## Table of density of states near the Fermi level and formation energy, crystals that contain iridium

The table lists 14 crystals that contain iridium with their density of states near the Fermi level and formation energy, calculated with PBE in ABINIT.

| crystal | DOS within 0.2 eV of the Fermi level (states/eV per atom) | formation energy (eV/atom) |
|---|---|---|
| TaCu2Ir (P4/mmm) | 0.95 | −0.0473 |
| PtIrRuW (Pmm2) | 0.88 | −0.1886 |
| TaPtIrW (Pmm2) | 0.69 | −0.4177 |
| TiIrSi2 (Pmn2_1) | 0.53 | −0.5809 |
| CoIr (NiAs type) | 1.40 | 0.0403 |
| LaIr2Si2 (I4/mmm) | 0.38 | −1.0241 |
| IrMo3 (Pmm2) | 1.06 | 0.0491 |
| TaCoRhIr (Pmmm) | 0.65 | −0.5009 |
| TaNbIrRu5 (Pmm2) | 1.08 | −0.2584 |
| TaCoIrRu (Pmmm) | 0.86 | −0.3861 |
| TaCo2Ir (P4/mmm) | 0.81 | −0.3919 |
| AgIr (WC type) | 1.19 | 0.3854 |
| Ir2P (antifluorite) | 0.31 | −0.3783 |
| Ag2AuIr (Pmm2) | 0.75 | 0.2892 |

A higher formation energy tends to go with a higher density of states near the Fermi level, though not in every case. Ag2AuIr and TaNbIrRu5 run against this. Ag2AuIr has the higher formation energy (0.2892 eV/atom against −0.2584 eV/atom), but its density of states near the Fermi level, 0.75 states/eV per atom, is lower than the 1.08 states/eV per atom of TaNbIrRu5.